This table gives computed ionisation energy and electron affinity for 8 sheets that contain antimony. The calculations used SCAN as implemented in VASP. The geometries come from an earlier relaxation with PBE.

| crystal | ionisation energy (eV) | electron affinity (eV) |
|---|---|---|
| SbAsN2 | 5.09 | 3.02 |
| SbN | 5.06 | 3.04 |
| ScSbTe2Se | 5.48 | 4.26 |
| Sb2Te3 | 5.07 | 4.29 |
| Sb2Se3 | 5.40 | 4.49 |
| BiSbTe3 | 5.32 | 4.54 |
| Sb2TeSe2 | 5.74 | 4.88 |
| BiSbTeSe2 | 5.84 | 4.92 |

Among these crystals, the electron affinity is largest for BiSbTeSe2 (4.92 eV). It is smallest for SbAsN2 (3.02 eV). In most cases, the crystals with a larger electron affinity also have a higher ionisation energy. An exception appears for BiSbTe3 and ScSbTe2Se. Their electron affinities are 4.54 eV and 4.26 eV, so the electron affinity of BiSbTe3 is larger. Their ionisation energies are 5.32 eV and 5.48 eV, so the ionisation energy of BiSbTe3 is lower. We separate the 5 crystals that contain tellurium from the rest. Their mean electron affinity is 4.58 eV, against 3.52 eV for the others.